Calculations with LDA in SIESTA 5.4.2 supply the minimum direct gaps of 12 crystals that contain selenium, and these values make up the table below. The crystal structures used here had previously been relaxed with rVV10. The mean atomic mass is given for reference. It is determined by the formula rather than by the calculations.

| crystal | structure | minimum direct gap (eV) | mean atomic mass (u) |
|---|---|---|---|
| PbAs2Te2Se2 | R-3m | 0.1 | 110.0 |
| WMo3Se12 | Pm | 0.3 | 88.7 |
| SnPb3Te2Se2 | Pm | 0.4 | 144.2 |
| Sn2SeS | Amm2 | 0.5 | 87.1 |
| HfPtSe2S2 | P2/m | 0.6 | 99.3 |
| Ge3SnTe2Se2 | Pm | 0.6 | 93.7 |
| ZrSeS | Cm | 0.6 | 67.4 |
| Sn4TeSeS2 | Pm | 0.8 | 93.2 |
| SnSe | Pnma | 0.8 | 98.8 |
| Pb2SeS | Amm2 | 0.9 | 131.4 |
| Sc2Ge2Se5 | P-3m1 | 0.9 | 70.0 |
| WTeSe | P6_3mc | 1.2 | 130.1 |

For these crystals, knowing the mean atomic mass tells us little about the minimum direct gap. The minimum direct gap ranges from 0.1 eV for PbAs2Te2Se2 to 1.2 eV for WTeSe.